We calculated the lattice parameter a and formation energy of 7 crystals of space group Cmmm that contain copper with LDA, running the calculations in SIESTA 5.4.2. The table gathers the results. Note the difference in origin: the mean atomic mass follows from the formula, not from the calculations.

```
crystal     a (Å)  mean atomic mass (u)  formation energy (eV/atom)
CuAsH4      5.934                    24                        0.31
Al4NiCuIr2  5.867                    77                       -0.70
AlCuH4      5.847                    16                       -0.04
CuPH4       5.799                    16                        0.27
Al7Cu       5.510                    32                       -0.01
CaZn4Cu     5.144                    61                       -0.23
CaZn3Cu2    4.996                    61                       -0.21
```

In this table, formation energy and mean atomic mass tend to pull against each other, with a higher formation energy in most cases pairing with a lower mean atomic mass. Not every pair follows this rule. CuAsH4 has a higher formation energy than AlCuH4 (0.31 eV/atom against -0.04 eV/atom), yet its mean atomic mass is higher: 24 u against 16 u.